### Minimum direct gap and volume per atom of crystals of space group P-3m1

For 10 crystals of space group P-3m1 we calculated the minimum direct gap and volume per atom with revPBE in GPAW, and the results are gathered in the table below. While the other values are calculated, the mean atomic mass is read off from the composition given by the formula.

| crystal | mean atomic mass (u) | minimum direct gap (eV) | volume per atom (Å³) |
|---|---|---|---|
| MgAl2C2 | 20 | 2.953 | 11.82 |
| MgBe2P2 | 21 | 2.764 | 14.64 |
| Mg3SO2 | 23 | 0.600 | 12.49 |
| ScAlCu2O4 | 33 | 2.195 | 11.96 |
| MgBe2As2 | 38 | 2.312 | 16.46 |
| Si3Ge | 39 | 0.607 | 21.56 |
| AlInCu2O4 | 42 | 1.214 | 12.49 |
| Ba2NaLiPd2H6 | 44 | 1.710 | 16.22 |
| CaCd2As2 | 83 | 0.205 | 25.47 |
| BaCd2As2 | 102 | 0.161 | 29.11 |

Crystals with a larger volume per atom mostly have a higher mean atomic mass as well, although the trend is not strict. One exception to this is MgBe2P2, which has a larger volume per atom than ScAlCu2O4 (14.64 Å³ against 11.96 Å³), yet its mean atomic mass of 21 u is lower than the 33 u of ScAlCu2O4. BaCd2As2 shows the largest volume per atom in this set, 29.11 Å³, and MgAl2C2 the smallest, 11.82 Å³. If we separate out the 3 crystals that contain arsenic, their mean volume per atom is 23.68 Å³, against 14.45 Å³ for the remainder of the table.